Crystals of the CsCl type: calculated lattice parameter a and density

The table lists the lattice parameter a and density of 13 crystals of the CsCl type, calculated with LDA in the unnamed code. The mean atomic mass follows directly from the formula of each crystal and is not a calculated result.

```
crystal  a (Å)  mean atomic mass (u)  density (g/cm³)
BePd      2.77                    58              9.0
TiOs      3.04                   119             14.1
TiPt      3.12                   121             13.3
HfPd      3.26                   142             13.7
AlRu      2.95                    64              8.2
TlCl      3.69                   120              7.9
TiNi      2.94                    53              7.0
TiZn      3.06                    57              6.5
RbCl      3.79                    60              3.7
BeNi      2.55                    34              6.7
SnSb      3.71                   120              7.8
YHg       3.62                   145             10.1
TiPd      3.10                    77              8.6
```

A general tendency is seen: as the lattice parameter a becomes larger, the mean atomic mass mostly becomes higher too. The tendency does not hold for RbCl compared with TiPt. With lattice parameter a values of 3.79 Å and 3.12 Å, their mean atomic masses are 60 u and 121 u, so the mean atomic mass of RbCl is lower. Each step down the group raises the lattice parameter a, as the series TiNi 2.94 Å, TiPd 3.10 Å, TiPt 3.12 Å shows. The largest lattice parameter a in the table is found for RbCl (3.79 Å), the smallest for BeNi (2.55 Å). TiOs and TiZn have nearly the same lattice parameter a (3.04 Å and 3.06 Å) but clearly different values of the mean atomic mass (119 u and 57 u).

Volumes calculated with LDA are usually slightly smaller than measured ones. The densities are therefore slightly too high.